**Net spin moments per atom computed for crystals of three elements**

For 9 crystals of three elements, the net spin moments per atom given below were obtained from LDA calculations performed with VASP 6.6.1. Prior to these calculations, the geometries were relaxed with PBEsol. The mean atomic mass is not a calculated quantity but follows directly from the chemical formula.

```
crystal    structure  mean atomic mass (u)  net moment per atom (μB)
V4Mn4N          Imm2                 48.61                      0.00
TiVO4        P-42_1m                 27.13                      0.17
CaTi2S4     I4_1/amd                 37.72                      0.14
NbMnSi2       Pmn2_1                 51.00                      0.25
Co4NiGe        P-6m2                 61.18                      0.80
CaLi9Co2      P6/mmm                 18.37                      0.18
Fe3Co10Pd       P3m1                 61.66                      1.53
TiCrN2          Imma                 31.97                      0.50
Mn6GaSn        P-6m2                 64.76                      0.89
```

For most of the crystals, a larger net spin moment per atom goes together with a higher mean atomic mass. One departure from the trend involves CaLi9Co2 and V4Mn4N: CaLi9Co2 has the larger net spin moment per atom of the two (0.18 μB versus 0.00 μB) but the lower mean atomic mass (18.37 u versus 48.61 u). The mean net spin moment per atom is 0.84 μB for the 3 crystals that contain cobalt and 0.33 μB for the rest of the set. Of all entries, Fe3Co10Pd shows the largest net spin moment per atom, 1.53 μB, and V4Mn4N the smallest, 0.00 μB.